Computed minimum optical phonon frequency, band gap and bulk modulus for crystals that contain calcium

Calculation setup: r2SCAN, code unnamed. The table gives minimum optical phonon frequency, band gap and bulk modulus for 13 crystals that contain calcium.

```
crystal                min. optical phonon at Γ (cm⁻¹)  band gap (eV)  bulk modulus (GPa)
SrCa2F6 (P-3m1)                                     98            7.7                  83
Ca2MgTeO6 (Fm-3m)                                 -215            3.8                 143
Ca2TiSnO6 (Pmm2)                                    68            3.4                 133
Ca2SiGeO6 (Fm-3m)                                 -174            3.0                 224
SrCaSn2O6 (P4/mmm)                                -115            2.4                 169
BaCaSn2O6 (P4/mmm)                                -114            2.1                 164
Ca2In2O5 (C2/c)                                   -173            1.7                 117
CaZnO2 (P-6m2)                                    -143            1.3                 115
CaMgGe (half-Heusler)                              207            0.9                  45
CaAl2Ga2 (P-3m1)                                   107            0.0                  51
Ca3In2 (P4/mbm)                                     66            0.0                  32
Ca6SiBiN2 (Fm-3m)                                   63            0.0                  61
CaCoNiGe2 (I-4m2)                                  124            0.0                  96
```

Minimum optical phonon frequency ranges from -215 cm⁻¹ for Ca2MgTeO6 to 207 cm⁻¹ for CaMgGe. Sorting by bulk modulus roughly reverses the order by minimum optical phonon frequency, with a higher bulk modulus usually meaning a lower minimum optical phonon frequency. CaCoNiGe2 and Ca3In2 do not fit the tendency. The bulk modulus of CaCoNiGe2 is higher (96 GPa against 32 GPa), while its minimum optical phonon frequency is higher (124 cm⁻¹ against 66 cm⁻¹). For the 7 entries that contain oxygen, the average minimum optical phonon frequency comes to -124 cm⁻¹, and for the remainder to 111 cm⁻¹. In this table an imaginary frequency is listed as a negative number. Any such entry shows that the structure, as given, is not stable.